**Films with (111) faces compared by maximum atomic spin moment and density of states near the Fermi level**

The table lists 9 films with (111) faces with their maximum atomic spin moment and density of states near the Fermi level. We calculate all values with PBE in FLEUR. PBEsol provides the relaxed structures. The calculations here start from them.

| crystal | crystal structure | film | max. spin moment of an atom (μB) | DOS within 0.2 eV of the Fermi level (states/eV per atom) |
|---|---|---|---|---|
| Ni(111) | fcc | 10.0 Å | 0.700 | 1.68 |
| CuRu3(111) | Cu3Au type | 6.5 Å | 0.257 | 1.58 |
| Ni3Cu(111) | Cu3Au type | 4.0 Å | 0.587 | 1.34 |
| AlFe3(111) | Cu3Au type | 8.3 Å | 2.319 | 0.99 |
| MnPt3(111) | – | 9 Å, Mn at the surface | 3.976 | 0.97 |
| Co(111) | fcc | 12.0 Å | 1.762 | 0.91 |
| Pt3Ru2Sn4(111) | – | 11 Å, Ru at the surface | 0.737 | 0.91 |
| GdPt3(111) | Cu3Au type | 7.1 Å | 6.951 | 0.90 |
| FeNi3(111) | – | 8 Å, Ni at the surface | 2.916 | 0.80 |

As a rule, a larger maximum atomic spin moment comes with a lower density of states near the Fermi level. The rule is a tendency, not a law. An exception is AlFe3(111) against Pt3Ru2Sn4(111): AlFe3(111) has the larger maximum atomic spin moment of the two (2.319 μB against 0.737 μB), yet its density of states near the Fermi level of 0.99 states/eV per atom is higher than that of Pt3Ru2Sn4(111) (0.91 states/eV per atom). Group the crystals. Those that contain platinum (3 of them) average 3.888 μB in maximum atomic spin moment. The remaining ones average 1.423 μB. The maximum atomic spin moment ranges from 0.257 μB for CuRu3(111) to 6.951 μB for GdPt3(111).